**Crystals of space group R3m: minimum direct gap and volume per atom**

The table below lists the minimum direct gap and volume per atom of 12 crystals of space group R3m, calculated with optB88-vdW in CP2K.

| crystal | minimum direct gap (eV) | volume per atom (Å³) |
|---|---|---|
| ZnBiAsSe | 0.582 | 30.805 |
| AlInAsCl | 1.510 | 29.557 |
| GaInSeS | 0.323 | 26.378 |
| ScZnAsSe | 1.624 | 26.339 |
| Al6GaAs6P | 1.324 | 23.221 |
| MoSeS | 1.509 | 19.878 |
| MoS2 | 1.640 | 18.441 |
| WS2 | 1.815 | 18.365 |
| ZrTiGe2O6 | 2.764 | 13.448 |
| InGaZnO4 | 1.057 | 12.213 |
| GeSiC2 | 2.927 | 11.383 |
| Al2O3 | 4.267 | 9.220 |

As the minimum direct gap becomes larger, the volume per atom mostly becomes smaller, with some exceptions. The trend does not hold everywhere. Compare ScZnAsSe and InGaZnO4, with a minimum direct gap of 1.624 eV and 1.057 eV respectively. Although ScZnAsSe has the larger minimum direct gap, its volume per atom of 26.339 Å³ is larger than the 12.213 Å³ found for InGaZnO4.